For 9 films that contain lithium, the density of states near the Fermi level, work function and mean nearest-neighbour distance were computed with PBE in Quantum ESPRESSO. The table shows them.

| crystal | crystal structure | film | DOS within 0.2 eV of the Fermi level (states/eV per atom) | work function (eV) | mean nearest-neighbour distance (Å) |
|---|---|---|---|---|---|
| LiNiO2(001) | I4_1/amd | 8.3 Å | 0.5 | 4.858 | 1.9337 |
| LiAg(10-10) | NiAs type | 5.1 Å | 0.3 | 3.410 | 2.7223 |
| Li2F(11-20) | CdI2 type | 5.8 Å | 0.2 | 2.537 | 1.8645 |
| LiCdNi2P2(100) | – | 8 Å, Cd at the surface | 0.7 | 4.533 | 2.3524 |
| LiMg5(10-11) | – | 11 Å, Li at the surface | 0.5 | 3.536 | 3.1142 |
| Li2La3Ga4(10-11) | – | 9 Å, Li at the surface | 1.0 | 2.839 | 2.7941 |
| LiSc2Pt(110) | Heusler | 9.3 Å | 1.0 | 3.717 | 2.7594 |
| LiSc2Ga2(100) | P4/mbm | 13.7 Å | 1.0 | 3.483 | 2.7237 |
| LiNiP(100) | – | 8 Å, Li at the surface | 0.6 | 4.336 | 2.3188 |

For this set, the mean nearest-neighbour distance and the work function appear unrelated. Averaged over the 3 crystals that contain nickel, the work function is 4.576 eV, against 3.254 eV for the rest. The work function is largest for LiNiO2(001) (4.858 eV) and smallest for Li2F(11-20) (2.537 eV).